Crystals that contain zirconium, calculated formation energy, density and volume per atom

The table lists the formation energy, density and volume per atom of 10 crystals that contain zirconium, calculated with PBE in SIESTA 5.4.2.

```
crystal      structure  formation energy (eV/atom)  density (g/cm³)  volume per atom (Å³)
Zr2MoN3         I4/mmm                      −1.420             7.65                  11.6
Zr4CoNi3Si4         Pm                      −0.908             6.54                  15.1
ZrW3O8            P2/m                      −2.166             9.03                  11.8
ZrTiGe2           Pmma                      −0.515             6.51                  18.1
ZrNbCl6          Fm-3m                      −1.541             2.76                  29.8
ZrTe           WC type                      −0.871             7.36                  24.7
Zr3N              R-3c                      −1.031             6.52                  18.3
ZrHf2TiS8         C222                      −1.451             4.53                  23.0
ZrCuSi2         P4/nmm                      −0.532             5.58                  15.7
Zr4CdSnC2        P-6m2                      −0.748             7.01                  18.3
```

The formation energy is highest for ZrTiGe2, at −0.515 eV/atom, and lowest for ZrW3O8, at −2.166 eV/atom. For these crystals, the density and the formation energy appear unrelated.